A table of crystals of the ReO3 type with their volume per atom and band gap

We calculated the volume per atom and band gap of 9 crystals of the ReO3 type with PBEsol in the unnamed plane-wave code, and the table collects the results.

| crystal | volume per atom (Å³) | band gap (eV) |
|---|---|---|
| MnBr3 | 36.06 | 0.00 |
| WS3 | 24.98 | 0.00 |
| LaBr3 | 48.85 | 3.52 |
| WSe3 | 29.26 | 0.00 |
| WTe3 | 37.19 | 0.00 |
| LuI3 | 49.89 | 2.16 |
| ScF3 | 16.25 | 6.26 |
| Cu3N | 13.33 | 0.02 |
| InCl3 | 31.78 | 0.00 |

Among these crystals, Cu3N has the smallest volume per atom, 13.33 Å³, while that of LuI3 is largest, 49.89 Å³. In this table, the volume per atom and the band gap show no clear relation. One element descends its group in the series WS3 24.98 Å³, WSe3 29.26 Å³, WTe3 37.19 Å³, and the volume per atom becomes larger at each step.